**Band gaps of crystals that contain zirconium**

For 8 crystals that contain zirconium, the following table gives the band gaps as calculated with HSEsol in VASP 6.6.1. For the geometry, we relied on structures that had already been relaxed with HSE06+D3. Unlike the other columns, the mean atomic mass needs no calculation: it comes straight from the formula.

```
crystal	structure	band gap (eV)	mean atomic mass (u)
ZrSe2	R-3m	0.87	83.06
ZrSe2	CdI2 type	0.95	83.06
ZrHfSe6	P-1	1.05	92.94
Zr2Se3S	P-3m1	1.03	75.24
ZrSe3	P2_1/m	1.09	82.03
Zr2SeS3	P-3m1	1.36	59.60
ZrSeS	P2/m	1.07	67.42
ZrS2	CdI2 type	1.72	51.78
```

As a rule of thumb, the band gap tends to be smaller where the mean atomic mass is higher. There are exceptions. Not all crystals follow this pattern. The mean atomic mass is higher for ZrHfSe6 (92.94 u) than for ZrSe2 (R-3m) (83.06 u), whereas the band gap of ZrHfSe6 (1.05 eV) is larger than that of ZrSe2 (R-3m) (0.87 eV).